# Calculation results for crystals of space group Imm2 that contain nitrogen, lattice parameter a and density

This table holds calculated lattice parameter a and density for 10 crystals of space group Imm2 that contain nitrogen. The method was rev-vdW-DF2, run in CP2K. The mean atomic mass comes from the formula alone. No calculation is needed for it.

```
crystal     a (Å)  mean atomic mass (u)  density (g/cm³)
P3N5       2.6396                  20.4              3.6
B3AsN2     2.8611                  22.6              4.5
B2SbN      2.9811                  39.3              4.3
ZrHfTiN3   3.1577                  59.9              8.9
ZrHfNbN3   3.1784                  67.4              9.8
ZrHf4CN4   3.2238                  87.3             12.3
ZrHf4C4N   3.2724                  86.7             11.6
Ga2InN3    3.3237                  49.4              6.3
GaIn2N3    3.4414                  56.9              6.5
AlIn4AsN4  3.5947                  61.7              6.0
```

In most pairs of crystals, the one with the higher mean atomic mass also has the higher density. AlIn4AsN4 and GaIn2N3 break the tendency. With 61.7 u, the mean atomic mass of AlIn4AsN4 is higher than the 56.9 u of GaIn2N3. Its density, 6.0 g/cm³, is lower than the 6.5 g/cm³ of GaIn2N3. AlIn4AsN4 is less dense than GaIn2N3 despite its heavier atoms. The explanation lies in the room they take. Each atom of AlIn4AsN4 occupies 16.98 Å³. Each atom of GaIn2N3 occupies 14.59 Å³. Since density is mass per atom over volume per atom, this settles it. Some of these crystals exist only on paper. Calculations of this kind do not show which can be made.